Here we collect the net spin moments per atom of 6 crystals of space group R3m. The values come from calculations with r2SCAN, run in VASP. The crystal structures had been relaxed with PBEsol before these calculations. The column for mean atomic mass does not come from the calculations. It is taken from the formula.

```
crystal,mean atomic mass (u),net moment per atom (μB)
CoNi2Pd2,78,0.809
Co2NiAg,71,1.058
CoNi2Pt2,113,0.811
Na2Ta3MnO8,55,0.143
Co2NF,38,0.652
EuO,84,0.000
```

The net spin moment per atom and the mean atomic mass show no clear relation in this table. The net spin moment per atom ranges from 0.000 μB for EuO to 1.058 μB for Co2NiAg.